**Calculated maximum atomic spin moment and maximum gap near the Fermi level for point defects in crystals that contain titanium**

Values of maximum atomic spin moment and maximum gap near the Fermi level for 8 point defects in crystals that contain titanium. They were calculated in the unnamed plane-wave code with HSEsol. Structures were relaxed with r2SCAN before these calculations.

```
crystal    crystal structure                        defect  max. spin moment of an atom (μB)  max. gap near the Fermi level (eV)
Mg2TiGeO6                 R3    Ga-doped, cell of 40 atoms                              0.14                                4.62
TiZnO3                   R-3  Zn vacancy, cell of 39 atoms                              0.26                                4.14
NaTi2BiO6                 R3    Sb-doped, cell of 40 atoms                              0.18                                3.31
Zr2HfTiO8              I-42m    Nb-doped, cell of 60 atoms                              0.55                                2.78
TiO2                P4_2/mnm     H-doped, cell of 24 atoms                              0.28                                2.61
Ti2SiGeO8               Immm  Ti vacancy, cell of 35 atoms                              0.71                                1.70
ZrHfTi2O8               Cmm2    Bi-doped, cell of 48 atoms                              0.13                                1.61
TiSiC2                    Cm     P-doped, cell of 40 atoms                              0.11                                0.67
```

Maximum gap near the Fermi level ranges from 0.67 eV for P-doped TiSiC2 to 4.62 eV for Ga-doped Mg2TiGeO6. Maximum atomic spin moment says little about maximum gap near the Fermi level in this set. No clear pattern shows.